**Worked example with crystals of space group P4/nmm: c-axis phonon-limited resistivity at 300 K and volume per atom**

Below you will find 6 crystals of space group P4/nmm. Their c-axis phonon-limited resistivity at 300 K and volume per atom were calculated with r2SCAN, and the unnamed code was the program used.

| crystal | c-axis phonon-limited resistivity at 300 K (μΩ cm) | volume per atom (Å³) |
|---|---|---|
| TaPt | 26.2 | 16.7 |
| TaPd | 25.4 | 16.4 |
| TiVAs | 120.7 | 16.0 |
| AuRh | 23.3 | 15.7 |
| TaNi | 23.1 | 14.3 |
| TiVN | 22.1 | 11.0 |

As a general pattern, the c-axis phonon-limited resistivity at 300 K tends to be higher where the volume per atom is larger. Some crystals may not follow it. Looking closely, TaPt and TiVAs do not fit the pattern. The volume per atom is 16.7 Å³ for TaPt and 16.0 Å³ for TiVAs, while the c-axis phonon-limited resistivity at 300 K is 26.2 μΩ cm for TaPt and 120.7 μΩ cm for TiVAs, so the c-axis phonon-limited resistivity at 300 K of TaPt is lower. A clear trend appears in TaNi 23.1 μΩ cm, TaPd 25.4 μΩ cm, TaPt 26.2 μΩ cm. Going down the group for the one element that changes, the c-axis phonon-limited resistivity at 300 K goes up at every step. Looking down the column, TiVAs has the highest c-axis phonon-limited resistivity at 300 K in the table (120.7 μΩ cm), while TiVN has the lowest (22.1 μΩ cm).